**Elastic constant C13 and elastic constant C12 computed for crystals of four elements**

Using SevenNet at the SevenNet-l3i5 level, we obtain the elastic constant C13 and elastic constant C12 for 12 crystals of four elements. The table below summarizes them.

| crystal | C13 (GPa) | C12 (GPa) |
|---|---|---|
| GaInBAs3 (P3m1) | 38 | 45.85 |
| TiV4CN4 (P3m1) | 133 | 264.06 |
| Al3NiCuPt (P4mm) | 141 | 150.96 |
| TiNbAl5Co (P4/mmm) | 87 | 145.23 |
| AlNiIrRu (R3m) | 103 | 217.14 |
| LaGd2YO6 (P3m1) | 87 | 131.43 |
| TiCrNi2Sb2 (R3m) | 99 | 93.62 |
| MgZn2HgTe4 (I-42m) | 33 | 32.65 |
| Nb3SnPb2O9 (P4/mmm) | 101 | 101.52 |
| ZrCdCu2Se4 (I-42m) | 48 | 51.27 |
| La2SnPbO6 (R-3) | 45 | 91.50 |
| AlGaIn2N4 (P3m1) | 83 | 108.53 |

For the elastic constant C12, TiV4CN4 marks the upper end of the table at 264.06 GPa, and MgZn2HgTe4 marks the lower end at 32.65 GPa. As a rule, though not without exception, the crystals with the higher elastic constant C12 also show the higher elastic constant C13. Compare TiNbAl5Co with Nb3SnPb2O9. The elastic constant C12 of TiNbAl5Co is higher (145.23 GPa against 101.52 GPa), while its elastic constant C13 is lower (87 GPa against 101 GPa). For the 3 crystals that contain titanium, the elastic constant C12 averages 167.64 GPa. The remaining crystals average 103.43 GPa.